**Calculated mean nearest-neighbour distance and density for crystals that contain phosphorus**

For 8 crystals that contain phosphorus, the mean nearest-neighbour distance and density were calculated with SevenNet-l3i5 using SevenNet 0.13.0, and the results are collected below. Keep in mind that the mean atomic mass comes straight from the formula, not from the calculations.

```
crystal    structure  mean nearest-neighbour distance (Å)  density (g/cm³)  mean atomic mass (u)
Cu2P2O7         C2/m                                1.610            3.917                  27.4
AlBPN            R3m                                1.752            2.996                  20.7
AlB5P6            Cm                                1.986            2.914                  22.2
Al3AsPN         P3m1                                2.161            3.099                  33.5
Mn2Cu2AsP       P4mm                                2.347            7.290                  57.1
Ga3AsP2         P3m1                                2.396            4.415                  57.7
In4AsP2N         R3m                                2.439            5.225                  76.3
AlP          WC type                                2.560            2.890                  29.0
```

- Looking at the mean nearest-neighbour distance, Cu2P2O7 is at the low end of the table with 1.610 Å and AlP at the high end with 2.560 Å.
- Crystals with a higher mean atomic mass mostly have a larger mean nearest-neighbour distance as well.
- It does not hold for Mn2Cu2AsP and AlP. Here the crystal with the higher mean atomic mass, Mn2Cu2AsP (57.1 u against 29.0 u), is also the one whose mean nearest-neighbour distance is smaller (2.347 Å against 2.560 Å).